Below are the mean nearest-neighbour distance and elastic constant C11 of 7 crystals of space group P-6. All values were calculated with PET-OMat-S in UPET 0.3.1.

| crystal | mean nearest-neighbour distance (Å) | C11 (GPa) |
|---|---|---|
| Ti3CrMo2N6 | 2.013 | 409 |
| HfVN2 | 2.055 | 397 |
| Nb3Co3Si2Ge | 2.460 | 300 |
| NbAlC2 | 2.094 | 172 |
| Sc6SiSnB | 2.704 | 124 |
| Ba2FeTe3 | 2.863 | 36 |
| Ba2CuS3 | 2.495 | 35 |

The largest mean nearest-neighbour distance belongs to Ba2FeTe3, at 2.863 Å, while Ti3CrMo2N6 has the smallest, at 2.013 Å. As a tendency, the elastic constant C11 decreases as the mean nearest-neighbour distance increases, so crystals with a larger mean nearest-neighbour distance mostly show a lower elastic constant C11. Nb3Co3Si2Ge and NbAlC2 break the pattern. The mean nearest-neighbour distance is 2.460 Å for Nb3Co3Si2Ge and 2.094 Å for NbAlC2, yet the elastic constant C11 of Nb3Co3Si2Ge, 300 GPa, is higher than the 172 GPa of NbAlC2.